## Table of band gap and formation energy for crystals that contain calcium

For 15 crystals that contain calcium, the band gap and formation energy were calculated with PBE in Quantum ESPRESSO. The results follow. Mean atomic masses are taken from the formulas, not from the calculations.

```json
[
  {"crystal": "Sr2CaHf2O7", "structure": "I4mm", "mean atomic mass (u)": 57.02, "band gap (eV)": 3.71, "formation energy (eV/atom)": -3.2332},
  {"crystal": "BaCaZr2O6", "structure": "P4/mmm", "mean atomic mass (u)": 45.59, "band gap (eV)": 3.24, "formation energy (eV/atom)": -3.2114},
  {"crystal": "Ca2Ti2SO5", "structure": "Amm2", "mean atomic mass (u)": 28.79, "band gap (eV)": 1.93, "formation energy (eV/atom)": -2.8711},
  {"crystal": "CaZr2SnO6", "structure": "Pmm2", "mean atomic mass (u)": 43.72, "band gap (eV)": 2.95, "formation energy (eV/atom)": -2.8076},
  {"crystal": "SrCaO2", "structure": "P4/mmm", "mean atomic mass (u)": 39.92, "band gap (eV)": 3.37, "formation energy (eV/atom)": -2.7968},
  {"crystal": "CaZr2PbO6", "structure": "P4/mmm", "mean atomic mass (u)": 52.57, "band gap (eV)": 2.82, "formation energy (eV/atom)": -2.7858},
  {"crystal": "Ca2ZrFeO6", "structure": "Fm-3m", "mean atomic mass (u)": 32.32, "band gap (eV)": 0.00, "formation energy (eV/atom)": -2.5496},
  {"crystal": "CaSeO3", "structure": "Pnma", "mean atomic mass (u)": 33.41, "band gap (eV)": 4.19, "formation energy (eV/atom)": -1.8802},
  {"crystal": "Ca2Ni3O5", "structure": "Immm", "mean atomic mass (u)": 33.62, "band gap (eV)": 0.00, "formation energy (eV/atom)": -1.5245},
  {"crystal": "Ca3SnSe", "structure": "Pm-3m", "mean atomic mass (u)": 63.58, "band gap (eV)": 0.00, "formation energy (eV/atom)": -0.9462},
  {"crystal": "CaNb2Se6", "structure": "P4_2/mnm", "mean atomic mass (u)": 77.75, "band gap (eV)": 0.00, "formation energy (eV/atom)": -0.8158},
  {"crystal": "CaPd2Ge2", "structure": "I4/mmm", "mean atomic mass (u)": 79.64, "band gap (eV)": 0.00, "formation energy (eV/atom)": -0.7027},
  {"crystal": "CaZrSi2Pb2", "structure": "Imm2", "mean atomic mass (u)": 100.31, "band gap (eV)": 0.00, "formation energy (eV/atom)": -0.0568},
  {"crystal": "Ca2Hg2TeC", "structure": "P-6", "mean atomic mass (u)": 103.49, "band gap (eV)": 0.00, "formation energy (eV/atom)": 0.0152},
  {"crystal": "CaLi10Cd", "structure": "P6/mmm", "mean atomic mass (u)": 18.49, "band gap (eV)": 0.00, "formation energy (eV/atom)": 0.0427}
]
```

The band gap and the formation energy broadly move in opposite directions across the table. An exception is CaSeO3. With a larger band gap than Ca2Ti2SO5 (4.19 eV and 1.93 eV), it has the higher formation energy (-1.8802 eV/atom and -2.8711 eV/atom).

It should be kept in mind that such calculations do not establish whether these crystals can all be made. Some exist only on paper.